For 8 crystals of space group Cmmm, the formation energy, volume per atom and maximum atomic spin moment shown below come from calculations with PBE, run in GPAW 26.7.0. Unlike the other columns, the mean atomic mass needs no calculation, since the formula alone fixes it.

| crystal | mean atomic mass (u) | formation energy (eV/atom) | volume per atom (Å³) | max. spin moment of an atom (μB) |
|---|---|---|---|---|
| MnFe2Co3 | 57.24 | −0.066 | 11.70 | 2.98 |
| MnPbO4 | 54.36 | −1.135 | 12.03 | 2.76 |
| Fe3Co | 56.62 | −0.013 | 11.61 | 2.55 |
| FeGeH2 | 32.62 | 0.516 | 8.58 | 1.88 |
| ZrFeH2 | 37.27 | −0.255 | 9.09 | 1.59 |
| BaSr2Ru3O9 | 50.65 | −1.740 | 12.70 | 1.31 |
| ZnFe2B2 | 39.74 | −0.232 | 9.28 | 1.11 |
| LaNi2Pt3 | 140.26 | −0.605 | 17.27 | 0.33 |

- LaNi2Pt3 tops the list for volume per atom with 17.27 Å³, while FeGeH2 comes last with 8.58 Å³.
- By and large, the larger the volume per atom, the higher the mean atomic mass.
- The tendency has exceptions, among them BaSr2Ru3O9 and MnFe2Co3. Although the volume per atom of BaSr2Ru3O9 is larger, at 12.70 Å³ against 11.70 Å³, its mean atomic mass is lower: 50.65 u against 57.24 u.
- Split the table in two. The 5 crystals that contain iron average 10.05 Å³ in volume per atom, the remainder 14.00 Å³.